For 9 films with (110) faces that contain tin, the band gap, work function and surface energy given below were obtained from PBE calculations performed in GPAW 26.7.0.

| crystal | crystal structure | film | band gap (eV) | work function (eV) | surface energy (J/m²) |
|---|---|---|---|---|---|
| TiSnTe4(110) | Imma | 8.5 Å | 0.00 | 5.2 | 0.151 |
| CuSn4(110) | Ccce | 5.6 Å | 0.00 | 4.3 | 0.338 |
| Sn(110) | I4/mmm | 10.3 Å | 0.00 | 4.1 | 0.340 |
| CuSnAs2(110) | I-42d | 8.2 Å | 0.00 | 4.8 | 0.556 |
| LaAu2Sn(110) | Heusler | 10.3 Å | 0.00 | 3.6 | 0.715 |
| NiCuAgSn(110) | F-43m | 6.6 Å | 0.00 | 4.6 | 0.889 |
| Ni2AuSn(110) | Heusler | 4.4 Å | 0.00 | 4.6 | 0.984 |
| MnNi2Sn(110) | Heusler | 6.4 Å | 0.00 | 4.5 | 1.246 |
| SiSnC2(110) | I-42d | 5.0 Å | 0.00 | 4.9 | 2.038 |

The surface energy of SiSnC2(110), 2.038 J/m², is the highest surface energy in the set. At the other end lies TiSnTe4(110), with 0.151 J/m². In this set, work function and surface energy do not appear to be related in any clear way.